How crystals with the rock-salt structure that contain tellurium compare in Fermi velocity and volume per atom

Calculations with r2SCAN in VASP supply the Fermi velocity and volume per atom of 9 crystals with the rock-salt structure that contain tellurium, which the following table sets side by side.

| crystal | mean Fermi velocity (×10⁵ m/s) | volume per atom (Å³) |
|---|---|---|
| BeTe | 6.725 | 19.349 |
| PdTe | 9.984 | 21.610 |
| ZnTe | 6.210 | 23.557 |
| AsTe | 15.454 | 25.665 |
| LuTe | 8.433 | 27.156 |
| HgTe | 7.812 | 28.287 |
| HoTe | 1.323 | 29.755 |
| TbTe | 0.818 | 30.545 |
| BiTe | 11.985 | 33.865 |

The Fermi velocity and the volume per atom show no clear relation in this table. The largest volume per atom belongs to BiTe (33.865 Å³) and the smallest to BeTe (19.349 Å³).